# Calculated Poisson's ratio and formation energy of crystals that contain silver

Listed here are 9 crystals that contain silver together with their Poisson's ratio and formation energy. The calculations used PET-MAD-S 1.6 as implemented in UPET.

```
crystal	Poisson's ratio	formation energy (eV/atom)
CuAg2AsSe4 (Aem2)	0.40	-0.09
CaMgInAgSe4 (I-4)	0.40	-1.12
AlCu2Ag (F-43m)	0.39	-0.05
Ag3Au2 (R-3m)	0.38	-0.04
LiInAg2 (Heusler)	0.37	-0.21
Ag3Au (P4/mmm)	0.36	-0.03
Al3Cu3Ag (R3m)	0.31	0.04
Cs4LiAgBi2 (Amm2)	0.30	-0.49
BaAgBi (P6_3/mmc)	0.23	-0.81
```

No clear trend links formation energy to Poisson's ratio in this set.